# The electron affinity and minimum direct gap of films that contain tellurium, as calculated

Here are 8 films that contain tellurium with their electron affinity and minimum direct gap, calculated with r2SCAN using VASP.

```
crystal	crystal structure	film	electron affinity (eV)	minimum direct gap (eV)
MgZn4Te5(11-20)	R3m	8.7 Å	3.140	2.4
Pb4Te2SeS(010)	C2/m	6.6 Å	4.288	0.4
SrTe(110)	–	9 Å, Sr at the surface	2.337	2.2
LaBiTe2O(110)	P4/nmm	8.5 Å	3.966	0.6
Hg2TeSe(11-20)	R3m	4.6 Å	3.925	1.5
Ag2HgSiTe4(100)	I-42m	6.3 Å	4.147	1.3
TlAgTe(010)	Pnma	4.8 Å	3.198	0.7
SrPbTe2(110)	–	9 Å, Pb at the surface	4.095	1.2
```

There is a tendency for a larger minimum direct gap to come with a smaller electron affinity. Ag2HgSiTe4(100) and LaBiTe2O(110) go the other way. The minimum direct gap is 1.3 eV for Ag2HgSiTe4(100) and 0.6 eV for LaBiTe2O(110), so larger for Ag2HgSiTe4(100), but the electron affinity of Ag2HgSiTe4(100) is larger, 4.147 eV against 3.966 eV. In terms of minimum direct gap, the range runs from 0.4 eV for Pb4Te2SeS(010) up to 2.4 eV for MgZn4Te5(11-20).